Table: maximum atomic spin moments of crystals that contain vanadium

For 13 crystals that contain vanadium, the maximum atomic spin moments were calculated with RPBE in VASP. The results are given below. Before the present calculations, each structure was relaxed with PBEsol. The mean atomic mass is not a calculated result but follows directly from the formula.

```
crystal     structure  max. spin moment of an atom (μB)  mean atomic mass (u)
V3Ga3As8          P-6                               0.4                  68.7
V2O3             R-3c                               1.1                  30.0
Ta2NbVS8         Pmmm                               1.3                  63.5
TiV2MoO8          P-1                               1.3                  31.1
ZrVSe4             Pc                               1.3                  76.3
VSeO           Pmn2_1                               1.3                  48.6
V2Pd3PtGe2         Pm                               1.4                  95.2
La2VAlO6       P4/mmm                               1.6                  45.2
ScTa2VO8         Imm2                               1.8                  48.8
TaVO4          I4_1md                               1.8                  49.3
KVTl2F6         Fm-3m                               1.9                  61.3
V2Ge2Te5        P-3m1                               2.1                  98.3
La2VFeS6        Fm-3m                               2.2                  57.7
```

No consistent trend links the mean atomic mass to the maximum atomic spin moment across these crystals. The maximum atomic spin moment ranges from 0.4 μB for V3Ga3As8 to 2.2 μB for La2VFeS6.